## Calculated electron affinity and ionisation energy of films that contain tin

All values in the table were calculated with HSE03 in VASP and give the electron affinity and ionisation energy of 9 films that contain tin. All crystal structures were relaxed beforehand with PBEsol.

```
crystal          crystal structure                              film  electron affinity (eV)  ionisation energy (eV)
GeSnTeSe(11-20)                R3m                             8.3 Å                   3.917                   4.773
TiSnO4(100)                  I-4m2                             3.8 Å                   4.494                   8.645
SnSe(110)                rock salt                            12.6 Å                   3.944                   4.540
Cs2SnI6(111)                 Fm-3m                             6.7 Å                   5.005                   6.213
SnS(010)                      Pnma                             6.0 Å                   4.171                   5.111
Si3SnF(100)                      –  13 Å, H-capped, F at the surface                   5.867                   7.036
Ge2SnTe2Se(010)                 Cm                             6.3 Å                   4.232                   4.724
Si3SnH(100)                      –  13 Å, H-capped, H at the surface                   3.640                   4.942
TiSnS4(110)                   Imma                             5.0 Å                   5.042                   6.426
```

Crystals with a larger electron affinity tend to have a higher ionisation energy. SnSe(110) runs against this tendency: its electron affinity is larger than that of Si3SnH(100) (3.944 eV vs. 3.640 eV), but its ionisation energy is lower (4.540 eV vs. 4.942 eV).